# Computed values for iridium-doped crystals: maximum gap near the Fermi level, change in volume per atom and distance to the site's neighbours

The table below gives the maximum gap near the Fermi level, change in volume per atom and distance to the site's neighbours of 8 iridium-doped crystals, calculated with r2SCAN+D3(BJ) in the unnamed code.

```
crystal  crystal structure                      defect  max. gap near the Fermi level (eV)  change in volume (%)  mean distance to neighbours (Å)
SiO2                rutile  Ir-doped, cell of 48 atoms                                 3.4                 2.460                            1.936
WSe2              P6_3/mmc  Ir-doped, cell of 24 atoms                                 0.2                 0.543                            2.565
MoSe2             P6_3/mmc  Ir-doped, cell of 24 atoms                                 0.4                 0.384                            2.532
ZnS                 P6_3mc  Ir-doped, cell of 48 atoms                                 0.6                 0.175                            2.352
Ta2O5                 Cmmm  Ir-doped, cell of 28 atoms                                 1.2                −0.612                            1.949
LiNbO3                 R3c  Ir-doped, cell of 40 atoms                                 1.5                −0.947                            1.961
SnS2                  R-3m  Ir-doped, cell of 36 atoms                                 1.2                −1.852                            2.386
SnSe2            CdI2 type  Ir-doped, cell of 27 atoms                                 0.8                −3.877                            2.500
```

Of the crystals listed, Ir-doped SiO2 has the largest change in volume per atom (2.460 %) and Ir-doped SnSe2 the smallest change in volume per atom (−3.877 %). Within this set of crystals, the change in volume per atom cannot be read off from the maximum gap near the Fermi level.